Take 9 crystals that contain oxygen. Their maximum atomic spin moment, formation energy and band gap were worked out with r2SCAN in the unnamed plane-wave code, and that is what the table shows. The mean atomic mass column is different from the others, since it comes straight from the formula rather than from any calculation.

```
crystal             max. spin moment of an atom (μB)  mean atomic mass (u)  formation energy (eV/atom)  band gap (eV)
Ba2TlRuO6 (Fm-3m)                                1.8                  67.6                     -1.9118           0.26
Ba2NbRuO6 (P4/mmm)                               0.7                  56.5                     -2.6577           0.00
Ba2NbFeO6 (Fm-3m)                                4.0                  51.9                     -2.8501           1.07
HfTi2TaO8 (Pm)                                   0.4                  48.6                     -3.3180           0.00
Ba2GaFe3O8 (P3)                                  3.8                  45.7                     -2.1277           1.20
Ca2ScRuO6 (Fm-3m)                                1.8                  32.2                     -2.6511           0.56
V3MoO8 (Cm)                                      1.2                  31.4                     -2.4191           0.00
TiVP4O14 (P1)                                    0.8                  22.3                     -2.5544           0.70
Be3CoO4 (I-42m)                                  2.4                  18.7                     -2.4066           1.73
```

The maximum atomic spin moment and the band gap go the same way on the whole, in that the larger the one, the larger the other, as a rule rather than without fail. An exception is Ba2TlRuO6: its maximum atomic spin moment is larger than that of TiVP4O14 (1.8 μB against 0.8 μB), yet its band gap is smaller (0.26 eV against 0.70 eV).